**Computed mean nearest-neighbour distance, density of states near the Fermi level and Fermi velocity across crystals that contain gallium**

For 7 crystals that contain gallium, the mean nearest-neighbour distance, density of states near the Fermi level and Fermi velocity were calculated with revPBE using SIESTA 5.4.2, and the table gives the results.

| crystal | structure | mean nearest-neighbour distance (Å) | DOS within 0.2 eV of the Fermi level (states/eV per atom) | mean Fermi velocity (×10⁵ m/s) |
|---|---|---|---|---|
| LaGa2 | P6/mmm | 2.8146 | 0.528 | 4.860 |
| ScGa2Ru | Heusler | 2.7524 | 0.451 | 5.162 |
| Al3Ga | C2/m | 2.8491 | 0.406 | 12.495 |
| GaSbP2 | P-4m2 | 2.5250 | 0.406 | 4.855 |
| GaRu | CsCl type | 2.6446 | 0.973 | 4.468 |
| CaGa2 | P6/mmm | 2.7981 | 0.466 | 5.817 |
| GaTlBi2 | P4/mmm | 3.4746 | 0.498 | 6.881 |

The Fermi velocity and the mean nearest-neighbour distance mostly rise together across the table. ScGa2Ru and LaGa2 run against this tendency: ScGa2Ru has the higher Fermi velocity (5.162 ×10⁵ m/s against 4.860 ×10⁵ m/s), yet its mean nearest-neighbour distance is smaller, 2.7524 Å against 2.8146 Å. GaTlBi2 has the largest mean nearest-neighbour distance, 3.4746 Å, while GaSbP2 has the smallest, 2.5250 Å.